For 6 point defects in crystals that contain tin, the maximum shift of a host atom, outward shift of the neighbours and defect formation energy were calculated with PET-MAD-S 1.6+D3(BJ) using UPET 0.3.1. The results are collected in the following table.

| crystal | crystal structure | defect | max. shift of a host atom (Å) | mean outward shift of neighbours (Å) | defect formation energy (eV) |
|---|---|---|---|---|---|
| GeSn3Se8 | P2/m | Sn vacancy (site 3 of 3), cell of 23 atoms | 0.97 | 0.2 | 3.408 |
| Ge5Sn3 | P3m1 | Sn vacancy (site 2 of 3), cell of 31 atoms | 0.45 | -0.4 | 2.499 |
| PtSnSe2S2 | P2/m | Pt-on-Se antisite, cell of 24 atoms | 0.57 | -0.2 | 1.803 |
| SnSeS | C2 | Se-on-S antisite (site 1 of 2), cell of 24 atoms | 0.02 | 0.0 | 0.236 |
| SiGe2Sn | I-42d | Ge-on-Sn antisite, −3% biaxial strain in the (001) plane, cell of 32 atoms | 0.12 | -0.1 | -0.084 |
| SiSnSe2S2 | C2 | Si-on-Sn antisite, +3% biaxial strain in the (001) plane, cell of 30 atoms | 0.29 | -0.3 | -0.369 |

The crystals the Sn vacancy in GeSn3Se8 and the Si-on-Sn antisite in SiSnSe2S2 mark the two ends of the range in defect formation energy, with 3.408 eV and -0.369 eV, respectively. The maximum shift of a host atom and the defect formation energy show a broad tendency to go together. Crystals with a larger maximum shift of a host atom mostly also have a higher defect formation energy. A counterexample is provided by the Si-on-Sn antisite in SiSnSe2S2 and the Se-on-S antisite in SnSeS. The former has the larger maximum shift of a host atom, 0.29 Å as opposed to 0.02 Å, but the lower defect formation energy, -0.369 eV as opposed to 0.236 eV. Taken as a group, the 3 crystals that contain sulfur have a mean defect formation energy of 0.557 eV, against 1.941 eV for the rest of the table.

Each defect is taken as neutral. The energies assume that atoms are exchanged with the pure elements.